# Elastic constant C33, volume per atom and Debye temperature across crystals of space group P-3m1

What follows is a table of 11 crystals of space group P-3m1, each given with its elastic constant C33, volume per atom and Debye temperature. None of these figures was measured: they come from calculations with HSE06, carried out in the unnamed code.

```
crystal  C33 (GPa)  volume per atom (Å³)  elastic Debye temperature (K)
La2Se3        52.3                  30.2                            180
Y3Mg2Sn      124.2                  26.6                            298
Y2O3         184.7                  13.4                            421
Al3Co2       312.6                  13.2                            574
ZrTaC2       555.3                  11.9                            662
WMo3N4       849.4                   9.8                            729
ZrNbC2       541.0                  11.9                            783
ZrTiC2       491.0                  11.5                            810
TiMo3N4      802.3                   9.7                            810
Nb2VC3       572.0                  10.3                            833
VMo3N4       843.7                   9.5                            851
```

As a rule, though not without exceptions, the volume per atom falls as the elastic constant C33 rises. One departure from the rule concerns ZrTaC2 and ZrTiC2. Although ZrTaC2 has the higher elastic constant C33 (555.3 GPa, compared with 491.0 GPa), its volume per atom of 11.9 Å³ is larger than the 11.5 Å³ of ZrTiC2. The 3 crystals that contain molybdenum have a mean elastic constant C33 of 831.8 GPa, the others one of 354.1 GPa. The elastic constant C33 ranges from 52.3 GPa for La2Se3 to 849.4 GPa for WMo3N4.